Zirconium-doped crystals that contain tungsten: substitution energy, density of states near the Fermi level and change in volume per atom

We calculated substitution energy, density of states near the Fermi level and change in volume per atom for 6 zirconium-doped crystals that contain tungsten. The method was r2SCAN. The program was VASP. The results are listed below.

| crystal | crystal structure | defect | substitution energy (eV) | DOS within 0.4 eV of the Fermi level (states/eV per atom) | change in volume (%) |
|---|---|---|---|---|---|
| WMo2 | CdI2 type | Zr-doped, cell of 27 atoms | -0.1 | 0.531 | 1.1 |
| NbWC | P4/nmm | Zr-doped, cell of 24 atoms | -0.9 | 0.428 | 1.1 |
| W7Mo | C2/m | Zr-doped, cell of 24 atoms | 0.0 | 0.423 | 1.1 |
| TaWMoP3 | P3m1 | Zr-doped, cell of 24 atoms | -0.7 | 0.378 | 1.3 |
| HfWCN | P3m1 | Zr-doped, cell of 36 atoms | 0.1 | 0.372 | 0.2 |
| TiAl6W | C2/m | Zr-doped, cell of 48 atoms | 0.0 | 0.250 | 0.9 |

The changes in volume per atom mostly run against the substitution energies. A crystal with a higher substitution energy usually has a smaller change in volume per atom. Zr-doped TaWMoP3 and Zr-doped NbWC run against this tendency. The substitution energy of Zr-doped TaWMoP3 is higher, at -0.7 eV against -0.9 eV. Yet its change in volume per atom is larger, at 1.3 % against 1.1 %. The defects carry no charge. Atoms added or removed are taken from or given to the pure elements.